The volume per atom and density of the 8 crystals that contain hafnium in the following table are calculated values, obtained with PBE as implemented in VASP 6.6.1. The column of mean atomic masses is taken from the formulas and does not come from the calculations.

| crystal | structure | volume per atom (Å³) | mean atomic mass (u) | density (g/cm³) |
|---|---|---|---|---|
| Hf8H | Fm-3m | 20.1 | 158.77 | 13.1 |
| HfC | I4/mmm | 12.6 | 95.25 | 12.6 |
| Hf3TiO3 | R-3m | 12.7 | 90.19 | 11.8 |
| Hf2AlN3 | P-3m1 | 10.7 | 71.00 | 11.0 |
| HfO2 | Pmn2_1 | 11.2 | 70.16 | 10.4 |
| HfTi2S4 | P-4m2 | 18.9 | 57.49 | 5.0 |
| Hf3H8 | P1 | 9.1 | 49.41 | 9.0 |
| HfB4 | P6/mmm | 17.4 | 44.35 | 4.2 |

Of all the crystals in the table, Hf8H shows the highest density (13.1 g/cm³) and HfB4 the lowest (4.2 g/cm³). The mean atomic mass and the density tend to rise together: where the mean atomic mass is higher, the density is mostly higher too. This is not without exceptions. HfTi2S4, whose mean atomic mass of 57.49 u is higher than that of Hf3H8 (49.41 u), has a density of 5.0 g/cm³, which is lower than the 9.0 g/cm³ of Hf3H8. Because density is mean atomic mass divided by volume per atom, the heavier atoms of HfTi2S4 are more than offset by its larger volume per atom, 18.9 Å³ against 9.1 Å³ for Hf3H8, making HfTi2S4 the less dense of the two.